**Calculated lattice parameter a and density of crystals with the fcc structure**

We calculated the lattice parameter a and density of 7 crystals with the fcc structure with BLYP, using SIESTA 5.4.2, and collected the results in the table.

| crystal | a (Å) | density (g/cm³) |
|---|---|---|
| Sr | 5.88 | 2.9 |
| Ti | 4.14 | 4.5 |
| Cu | 3.67 | 8.5 |
| Rh | 3.91 | 11.5 |
| Ru | 3.88 | 11.5 |
| Ta | 4.25 | 15.6 |
| Ir | 3.94 | 20.9 |

In this table, density and lattice parameter a show no clear relation. Among these crystals, Sr has the lowest density (2.9 g/cm³) and Ir the highest (20.9 g/cm³).